**Results for antimony-doped crystals that contain bismuth: maximum gap near the Fermi level, change in volume per atom and distance to the site's neighbours**

The following table holds the maximum gap near the Fermi level, change in volume per atom and distance to the site's neighbours of 9 antimony-doped crystals that contain bismuth. All values come from calculations with r2SCAN in VASP 6.6.1.

| crystal | crystal structure | defect | max. gap near the Fermi level (eV) | change in volume (%) | mean distance to neighbours (Å) |
|---|---|---|---|---|---|
| GeBi2O5 | Cmc2_1 | Sb-doped, cell of 32 atoms | 1.33 | 3.09 | 1.98 |
| Si3Bi2O9 | P6_3/m | Sb-doped, cell of 28 atoms | 4.35 | -0.55 | 2.01 |
| CaBi2O4 | Imma | Sb-doped, cell of 28 atoms | 2.05 | -0.48 | 2.20 |
| Ba2TaBiO6 | R-3 | Sb-doped, cell of 40 atoms | 2.75 | 0.14 | 2.34 |
| Na3BiSe4 | I-43m | Sb-doped, cell of 32 atoms | 1.29 | -0.29 | 2.49 |
| Sr2ZnBiP | P2_1/m | Sb-doped, cell of 30 atoms | 0.63 | -0.49 | 2.66 |
| Cs2AgBiBr6 | Fm-3m | Sb-doped, cell of 40 atoms | 1.33 | -0.67 | 2.81 |
| BaMg2Bi2 | P-3m1 | Sb-doped, cell of 30 atoms | 1.09 | -0.42 | 2.92 |
| CaMg2Bi2 | P-3m1 | Sb-doped, cell of 30 atoms | 1.11 | -0.45 | 3.06 |

The largest value of the maximum gap near the Fermi level belongs to Sb-doped Si3Bi2O9 (4.35 eV) and the smallest to Sb-doped Sr2ZnBiP (0.63 eV). Crystals with a larger distance to the site's neighbours mostly have a smaller maximum gap near the Fermi level.

A comparison of Sb-doped Ba2TaBiO6 and Sb-doped GeBi2O5 runs against this tendency. Sb-doped Ba2TaBiO6 has the larger distance to the site's neighbours of the two (2.34 Å against 1.98 Å), while its maximum gap near the Fermi level (2.75 eV) is larger than that of Sb-doped GeBi2O5 (1.33 eV). The mean maximum gap near the Fermi level is 2.62 eV among the 4 crystals that contain oxygen and 1.09 eV among the others. Sb-doped GeBi2O5 and Sb-doped Si3Bi2O9 have nearly the same distance to the site's neighbours (1.98 Å and 2.01 Å), but clearly different values of the maximum gap near the Fermi level (1.33 eV and 4.35 eV).